# Table of net spin moments per atom for crystals that contain aluminium

We calculated the net spin moments per atom of 7 crystals that contain aluminium with LDA. The calculations were run in VASP. The results are in the table. The crystal structures were relaxed with PBEsol before these calculations. The mean atomic mass follows from the formula alone. It is not a result of the calculations.

| crystal | net moment per atom (μB) | mean atomic mass (u) |
|---|---|---|
| Al2CoAg (P4/mmm) | 0.10 | 55 |
| TaAl2Co3 (Cm) | 0.00 | 69 |
| MnAlCo2 (Heusler) | 1.00 | 50 |
| TiTaAl3Co6Ni (Pmm2) | 0.25 | 60 |
| AlCo4Mo (F-43m) | 0.00 | 60 |
| AlCoCu (half-Heusler) | 0.00 | 50 |
| AlCoNiPt (Pmmm) | 0.39 | 85 |

Looking at the mean atomic mass and the net spin moment per atom together, we find no clear relation between them.